This table holds calculated elastic constant C13 and mean nearest-neighbour distance for 6 crystals that contain zinc. The method is PBE+D3(BJ), and the program is GPAW 26.7.0. The mean atomic mass is not a calculated result. It follows from the formula.

```json
[
  {"crystal": "ZnGeBr6", "structure": "R3", "C13 (GPa)": 4, "mean nearest-neighbour distance (Å)": 2.5250, "mean atomic mass (u)": 77.2},
  {"crystal": "ZnSe", "structure": "P4/nmm", "C13 (GPa)": 20, "mean nearest-neighbour distance (Å)": 2.5152, "mean atomic mass (u)": 72.2},
  {"crystal": "ZnSe", "structure": "wurtzite", "C13 (GPa)": 37, "mean nearest-neighbour distance (Å)": 2.4466, "mean atomic mass (u)": 72.2},
  {"crystal": "ZnCl2", "structure": "P4_2/nmc", "C13 (GPa)": 12, "mean nearest-neighbour distance (Å)": 2.2869, "mean atomic mass (u)": 45.4},
  {"crystal": "ZnO", "structure": "wurtzite", "C13 (GPa)": 102, "mean nearest-neighbour distance (Å)": 1.9848, "mean atomic mass (u)": 40.7},
  {"crystal": "ZnSiN2", "structure": "R3m", "C13 (GPa)": 93, "mean nearest-neighbour distance (Å)": 1.7828, "mean atomic mass (u)": 30.4}
]
```

The elastic constant C13 ranges from 4 GPa for ZnGeBr6 up to 102 GPa for ZnO. Crystals with a higher elastic constant C13 mostly have a smaller mean nearest-neighbour distance. Compare ZnSe (P4/nmm) and ZnCl2. The elastic constant C13 of ZnSe (P4/nmm) is higher, 20 GPa against 12 GPa, but its mean nearest-neighbour distance is larger: 2.5152 Å against 2.2869 Å.